## Films that contain gallium and their calculated electron affinity, ionisation energy and minimum direct gap

The table summarizes the electron affinity, ionisation energy and minimum direct gap computed for 10 films that contain gallium, using the PBE+D3(BJ) method as implemented in VASP. Prior to these calculations, all structures were relaxed with PBE.

```
crystal           crystal structure    film  electron affinity (eV)  ionisation energy (eV)  minimum direct gap (eV)
CsGaS2(001)                    C2/c   8.3 Å                   2.648                     5.2                     2.58
Al3Ga2As3P2(100)               Imm2   4.0 Å                   3.669                     5.6                     1.94
GaP(10-10)                 wurtzite   6.7 Å                   3.768                     5.3                     1.63
GaAlAs2(11-20)                  R3m   8.1 Å                   4.052                     5.2                     1.39
GaSb(110)               zinc blende  11.0 Å                   4.073                     4.5                     0.63
GaN(10-10)                 wurtzite   8.4 Å                   4.176                     5.7                     1.53
Ga3Sb2As(010)                  Imm2  12.9 Å                   4.234                     4.6                     0.33
AlGa2P3(010)                   Imm2  11.7 Å                   4.319                     5.5                     1.77
GaAs(110)               zinc blende   6.1 Å                   4.654                     5.0                     0.98
Al2GaAs3(100)                  Imm2   6.1 Å                   4.897                     5.2                     0.73
```

The largest minimum direct gap is found for CsGaS2(001) (2.58 eV), the smallest for Ga3Sb2As(010) (0.33 eV). As a general tendency, crystals whose minimum direct gap is larger also have a higher ionisation energy. An exception is provided by CsGaS2(001) and GaN(10-10): CsGaS2(001) has the larger minimum direct gap (2.58 eV against 1.53 eV), yet its ionisation energy is lower (5.2 eV against 5.7 eV).